For 7 crystals of space group C2/m that contain sulfur, the maximum zone-centre phonon frequency without LO shift and volume per atom below were computed with MACE-MPA-0 using MACE 0.3.16.

```
crystal,"max. phonon at Γ, no LO shift (cm⁻¹)",volume per atom (Å³)
MgZn2Cd2S5,278,18.62
GaAuS2,273,19.09
Li2ScBiS4,299,20.02
TiVSn2S8,311,21.86
HfZnTl2S4,302,23.93
Sc2Ti2S7,395,24.04
Pb4Te2SeS,161,32.02
```

Pb4Te2SeS has the largest volume per atom in the table, 32.02 Å³, and MgZn2Cd2S5 the smallest, 18.62 Å³. In this table, maximum zone-centre phonon frequency without LO shift and volume per atom show no clear relation.